For 12 crystals that contain titanium, the table gives the density of states near the Fermi level and maximum atomic spin moment as calculated with optB88-vdW using SIESTA. Before these calculations, the structures had been relaxed with PBEsol. Unlike the other columns, the mean atomic mass follows directly from the formula.

| crystal | structure | DOS within 0.2 eV of the Fermi level (states/eV per atom) | max. spin moment of an atom (μB) | mean atomic mass (u) |
|---|---|---|---|---|
| TiCo2Ag | Pmm2 | 0.939 | 0.8 | 68.4 |
| TiCrB3 | Cmcm | 0.427 | 1.1 | 26.5 |
| TiNbCrN3 | P3m1 | 0.390 | 2.2 | 39.1 |
| TiFe3N | Pm-3m | 0.742 | 0.7 | 45.9 |
| TiTaO4 | Cmmm | 0.524 | 0.4 | 48.8 |
| Ti4Co5Ni | P4/mmm | 1.097 | 0.2 | 54.5 |
| TiVO4 | Cmmm | 0.466 | 0.9 | 27.1 |
| TiCrCN | R3m | 0.679 | 1.7 | 31.5 |
| Ti3CrN4 | C2/m | 0.367 | 1.6 | 31.5 |
| TiCrO4 | Cmmm | 0.267 | 2.0 | 27.3 |
| Ca3TiAs2C | P-6m2 | 0.566 | 0.8 | 47.1 |
| TiRuO4 | Cmmm | 0.594 | 0.7 | 35.5 |

The largest maximum atomic spin moment is found for TiNbCrN3 and the smallest for Ti4Co5Ni, with 2.2 μB and 0.2 μB. As a rule, the density of states near the Fermi level is lower where the maximum atomic spin moment is larger, with some exceptions. TiCo2Ag has a larger maximum atomic spin moment than TiTaO4 (0.8 μB against 0.4 μB). Its density of states near the Fermi level, at 0.939 states/eV per atom, is nevertheless higher than the 0.524 states/eV per atom of TiTaO4. Crystals that contain chromium, 5 in number, average 1.7 μB in maximum atomic spin moment. The remaining ones average 0.6 μB.